The density of states near the Fermi level and maximum atomic spin moment given here for 13 crystals that contain bismuth are calculated values, obtained with r2SCAN in GPAW. The column of mean atomic mass is taken from the formulae and does not depend on the calculations.

```
crystal             DOS within 0.2 eV of the Fermi level (states/eV per atom)  max. spin moment of an atom (μB)  mean atomic mass (u)
Sr2FeBiO6 (P4/mmm)                                                       0.10                              3.88                  53.6
NiBiO3 (R3m)                                                             0.12                              1.05                  63.1
NiBiO3 (Imma)                                                            0.17                              1.02                  63.1
FeRuBi2O6 (R-3m)                                                         0.28                              3.95                  67.1
FeRuBi2O6 (C2/m)                                                         0.29                              3.96                  67.1
RbV2BiO6 (I-42m)                                                         0.32                              1.06                  49.2
Cr2TlBiO6 (Pmm2)                                                         0.33                              2.09                  61.3
LuFe2BiO6 (P4/mmm)                                                       0.35                              3.41                  59.2
MnBi (NiAs type)                                                         0.36                              3.97                 132.0
FeRuBi2O6 (R3)                                                           0.36                              3.91                  67.1
MnPtBi (P4_2/mmc)                                                        0.41                              4.23                 153.0
Cu3BiO4 (I-42m)                                                          0.50                              0.34                  58.0
MnFeBi (P-62m)                                                           0.61                              3.81                 106.6
```

Values of maximum atomic spin moment extend from 0.34 μB, calculated for Cu3BiO4, up to 4.23 μB, calculated for MnPtBi. Crystals with a larger maximum atomic spin moment tend to have a higher mean atomic mass as well. One departure is seen for Sr2FeBiO6, whose maximum atomic spin moment of 3.88 μB is larger than the 1.05 μB of NiBiO3 (R3m), while its mean atomic mass of 53.6 u is lower than the 63.1 u of NiBiO3 (R3m). LuFe2BiO6 and NiBiO3 (Imma) constitute a further case that runs counter to the tendency. The maximum atomic spin moment is larger for LuFe2BiO6, at 3.41 μB versus 1.02 μB, whereas the mean atomic mass is lower for LuFe2BiO6 (59.2 u) than for NiBiO3 (Imma) (63.1 u). MnBi and FeRuBi2O6 (R3) have nearly the same maximum atomic spin moment (3.97 μB and 3.91 μB), but clearly different values of mean atomic mass (132.0 u and 67.1 u). A mean maximum atomic spin moment of 3.82 μB is found for the 6 crystals that contain iron. The others average 1.97 μB.